Net spin moments per atom of crystals of space group R3m

For 11 crystals of space group R3m, net spin moments per atom were calculated with r2SCAN using VASP. The results are listed below. Crystal structures were relaxed beforehand with PBE. The mean atomic mass needs no calculation. It is fixed by the formula.

| crystal | net moment per atom (μB) | mean atomic mass (u) |
|---|---|---|
| LaFeO3 | 0.000 | 49 |
| LaFeSe3 | 0.000 | 86 |
| GaInCuO4 | 0.144 | 45 |
| K2ReBr3Cl3 | 0.333 | 68 |
| CdNiSe2 | 0.400 | 82 |
| LuAlFeO4 | 0.571 | 46 |
| LuGaFeO4 | 0.577 | 52 |
| CrAgSe2 | 0.750 | 79 |
| CdCoO2 | 0.755 | 51 |
| MgCr4Se8 | 0.782 | 66 |
| Mn2PBr | 2.389 | 55 |

Mean atomic mass does not follow net spin moment per atom in any clear way across this table. For CrAgSe2 and CdCoO2, net spin moment per atom is nearly equal at 0.750 μB and 0.755 μB, while mean atomic mass differs clearly, 79 u against 51 u.